Calculated Young's modulus, bulk modulus and volume per atom of crystals that contain tin

I calculated the Young's modulus, bulk modulus and volume per atom of 7 crystals that contain tin with LDA, using SIESTA 5.4.2, and the values are collected below.

```
crystal      structure  Young's modulus (GPa)  bulk modulus (GPa)  volume per atom (Å³)
PtSnS4            P2/m                     87                  54                  19.1
Zn2SiSnP4          I-4                    123                  89                  20.1
GeSn       zinc blende                     82                  55                  28.3
LiAgPtSn         F-43m                     68                 126                  16.0
GeSn              Pmma                     75                  54                  28.4
CdSnO3             R32                    140                 169                  12.6
SnSe              Cmcm                     54                  48                  25.5
```

Broadly, the volume per atom falls as the bulk modulus rises across the table, though not in every case. An exception to this tendency: GeSn (zinc blende) has a bulk modulus of 55 GPa, above the 54 GPa of PtSnS4, but its volume per atom (28.3 Å³) is larger than that of PtSnS4 (19.1 Å³).

I expect the LDA densities to be slightly high, since LDA usually underestimates volumes a little.